The formation energy and density of 17 crystals of space group R3m were calculated with PET-OMat-S in UPET, and the results are collected in the following table.

| crystal | formation energy (eV/atom) | density (g/cm³) |
|---|---|---|
| ZrHf2Nb2N5 | -1.49 | 10.15 |
| LiSbTe2 | -0.35 | 4.30 |
| Si4Sn | 0.13 | 3.31 |
| Na4Sb4Se7S | -0.63 | 4.63 |
| GaIn2AuSb4 | -0.04 | 6.16 |
| ZrVWC2 | -0.41 | 9.46 |
| ScGa3B3 | 0.26 | 4.05 |
| Be3CdSeS3 | -0.78 | 3.71 |
| CdSiAs2 | 0.04 | 4.68 |
| GaIn4Sb2As3 | -0.18 | 5.33 |
| AlHgSbSe | -0.25 | 5.85 |
| GeSnTeSe | -0.26 | 5.80 |
| AlGa6As4P3 | -0.38 | 4.42 |
| CdSnTe3 | -0.19 | 6.62 |
| Al4GaP5 | -0.59 | 2.64 |
| Si3Ge5 | 0.02 | 4.15 |
| V2CoNiSi2 | -0.47 | 5.70 |

The density ranges from 2.64 g/cm³ for Al4GaP5 up to 10.15 g/cm³ for ZrHf2Nb2N5. The density does not follow the formation energy in any obvious way here.